# Density of states near the Fermi level and defect formation energy across germanium vacancies

We ran PBE in SIESTA 5.4.2 on 7 germanium vacancies. What came out is the density of states near the Fermi level and defect formation energy you see in the table.

```
crystal,crystal structure,defect,DOS within 0.4 eV of the Fermi level (states/eV per atom),defect formation energy (eV)
Ge7Pb,P3m1,"Ge vacancy (site 4 of 7), cell of 31 atoms",0.24,-0.342
Ge2Sn,P-3m1,"Ge vacancy (next to 3 Ge and 1 Sn), cell of 23 atoms",0.30,0.223
Si7Ge2C5,Cm,"Ge vacancy (site 1 of 2), cell of 27 atoms",0.13,0.488
Ge3C,P-4m2,"Ge vacancy (next to 2 C and 2 Ge), cell of 31 atoms",0.24,0.706
GeSn,zinc blende,"Ge vacancy, cell of 31 atoms",0.26,1.602
Ti2SiGe,Pmmm,"Ge vacancy, cell of 31 atoms",0.74,2.061
SiGe7,Cm,"Ge vacancy (site 5 of 7), cell of 31 atoms",0.14,2.083
```

In this set of crystals, the defect formation energy and the density of states near the Fermi level don't show a clear connection. Mean defect formation energy: 1.544 eV for the 3 crystals that contain silicon, 0.547 eV for the others.